**Table of volume per atom and density for crystals of space group P6_3/mmc**

Calculations with PBEsol in the unnamed code gave volume per atom and density for 7 crystals of space group P6_3/mmc, as tabulated below. Unlike the other columns, mean atomic mass follows from the formula alone.

```
crystal  volume per atom (Å³)  mean atomic mass (u)  density (g/cm³)
Re2C                    11.39                 128.1            18.68
Zr                      25.53                  91.2             5.93
Ni2Ge                   11.42                  63.3             9.21
ZrP                     18.12                  61.1             5.60
Nb2BS                   13.79                  57.2             6.88
YN                      16.77                  51.5             5.10
Sc                      23.57                  45.0             3.17
```

The table shows a tendency for volume per atom to be smaller where density is higher. An exception: Zr has a density of 5.93 g/cm³ against 5.10 g/cm³ for YN, so the higher value, but a volume per atom of 25.53 Å³ against 16.77 Å³, which is larger. Although the atoms of Zr take up more room than those of YN, Zr is the denser crystal. Its atoms are heavier on average, 91.2 u against 51.5 u, and this outweighs the larger volume. At the top of the volume per atom range is Zr with 25.53 Å³. At the bottom is Re2C with 11.39 Å³.